**Bulk modulus, Young's modulus and elastic constant C11 calculated for crystals that contain carbon**

For 13 crystals that contain carbon, the bulk modulus, Young's modulus and elastic constant C11 were calculated with PET-MAD-S 1.6 using UPET, and the results are collected in the table.

| crystal | bulk modulus (GPa) | Young's modulus (GPa) | C11 (GPa) |
|---|---|---|---|
| Ta2AlC (R-3m) | 158 | 253 | 314.46 |
| SiC (P3m1) | 199 | 387 | 459.80 |
| Ta4CN (P312) | 254 | 323 | 395.48 |
| Ti2Si3C5 (R3m) | 186 | 269 | 369.28 |
| ZrC (rock salt) | 210 | 374 | 450.55 |
| La3PbC (Pm-3m) | 65 | 99 | 122.93 |
| ZrTaCN (P4/mmm) | 229 | 364 | 386.38 |
| Ge3C (P-3m1) | 99 | 143 | 173.04 |
| Ta2C (P-31m) | 262 | 354 | 422.58 |
| TiNbGeC (R3m) | 145 | 197 | 251.97 |
| Nb4Al2CN (P-3m1) | 179 | 280 | 313.94 |
| Si5Ge5Sn2C2 (R3m) | 84 | 120 | 142.31 |
| In2CS (R-3m) | 105 | 146 | 195.61 |

SiC gave the highest Young's modulus of all the crystals listed (387 GPa), and La3PbC gave the lowest Young's modulus (99 GPa). Crystals with a higher Young's modulus mostly had a higher elastic constant C11 as well. Comparing ZrTaCN with Ta4CN went against the tendency: the Young's modulus of ZrTaCN was higher (364 GPa against 323 GPa), yet its elastic constant C11 was lower (386.38 GPa against 395.48 GPa). Averaged over the 3 crystals that contain germanium, the Young's modulus was 153 GPa. For the other crystals, the mean was 285 GPa.